**Computed volume per atom, formation energy and density for crystals that contain bismuth**

The values in this table come from MACE-MPA-0 calculations in MACE 0.3.16 and cover the volume per atom, formation energy and density of 12 crystals that contain bismuth. The formula alone fixes the mean atomic mass, so this column is not a calculated result.

| crystal | mean atomic mass (u) | volume per atom (Å³) | formation energy (eV/atom) | density (g/cm³) |
|---|---|---|---|---|
| InAgBi2 (P-6m2) | 160.2 | 29.503 | 0.06 | 9.015 |
| LaLuBiAs (R3m) | 149.4 | 29.583 | -1.18 | 8.388 |
| Ba4BiSb (Cmmm) | 146.7 | 44.618 | -0.81 | 5.459 |
| AlAg6Bi (Pmm2) | 110.4 | 19.398 | 0.02 | 9.450 |
| Ga3BiAs2 (I-4m2) | 94.7 | 26.618 | -0.20 | 5.906 |
| Ta2Bi3N3O4 (I-4m2) | 91.2 | 14.046 | -1.01 | 10.786 |
| SrCa2BiP (P4/mmm) | 81.5 | 32.286 | -0.90 | 4.194 |
| Sc2BiIO4 (P4/mmm) | 61.2 | 19.238 | -2.46 | 5.285 |
| BiAsO4 (Cmmm) | 58.0 | 13.280 | -1.20 | 7.250 |
| LiZr2BiO6 (P4/mmm) | 49.4 | 14.382 | -2.52 | 5.708 |
| Ca2RuBiO6 (Fm-3m) | 48.6 | 14.716 | -1.75 | 5.486 |
| Sc2AlBiO6 (R32) | 42.2 | 12.677 | -2.74 | 5.526 |

Where the mean atomic mass is higher, the volume per atom is mostly larger too. The tendency does not hold between AlAg6Bi and SrCa2BiP: the mean atomic mass is 110.4 u for AlAg6Bi and 81.5 u for SrCa2BiP, but the volume per atom is 19.398 Å³ for AlAg6Bi and 32.286 Å³ for SrCa2BiP, so AlAg6Bi has the smaller volume per atom.